This table contains 7 sheets that contain iodine and their ionisation energy and mean nearest-neighbour distance, each calculated with rev-vdW-DF2 in VASP.

| crystal | form | ionisation energy (eV) | mean nearest-neighbour distance (Å) |
|---|---|---|---|
| GeI2 | 2 layers | 5.992 | 3.0181 |
| ZrI2 | single layer | 4.360 | 2.9333 |
| PbIF | single layer | 6.676 | 2.8308 |
| CdI2 | 4 layers | 6.418 | 3.0112 |
| La2GeI2 | 2 layers | 5.006 | 3.1605 |
| NiI2 | single layer | 5.282 | 2.7214 |
| PbI2 | 3 layers | 6.332 | 3.2452 |

Sorting by the mean nearest-neighbour distance does not bring the ionisation energy into any recognizable order.